# Computed density and mean nearest-neighbour distance of crystals of space group Pm

For 12 crystals of space group Pm, the density and mean nearest-neighbour distance given below were computed with UPET 0.3.1 at the PET-MAD-S 1.6 level. Values of the mean atomic mass follow from the formula of each crystal and are not calculation results.

```
crystal      density (g/cm³)  mean atomic mass (u)  mean nearest-neighbour distance (Å)
ZnCd3SeS3                4.9                  72.2                               2.4531
AlIn3N4                  6.3                  53.4                               2.0201
Ti3IrSi4                 6.5                  56.0                               2.4577
Mg2Cd2TeS3               3.9                  62.2                               2.5133
Ga6In2As5N3              5.8                  66.5                               2.1594
Pt2SiGe                 12.9                 122.7                               2.4582
Si3GeSn2N8               4.8                  36.2                               1.8005
ZrHf2TiSi4               7.6                  76.1                               2.5435
Cu4BiP3S4                5.0                  57.0                               2.2137
Si7C                     2.5                  26.1                               2.1340
Ag2SeC2SN2               3.2                  47.4                               1.5743
Ga3InAs2N2               6.0                  62.7                               2.1354
```

The mean atomic mass generally follows the mean nearest-neighbour distance, being higher in crystals whose mean nearest-neighbour distance is larger. A counterexample is given by Ti3IrSi4 and Ga6In2As5N3. With a mean nearest-neighbour distance of 2.4577 Å, Ti3IrSi4 exceeds Ga6In2As5N3 (2.1594 Å) in this respect, but its mean atomic mass, 56.0 u, is lower than the 66.5 u found for Ga6In2As5N3.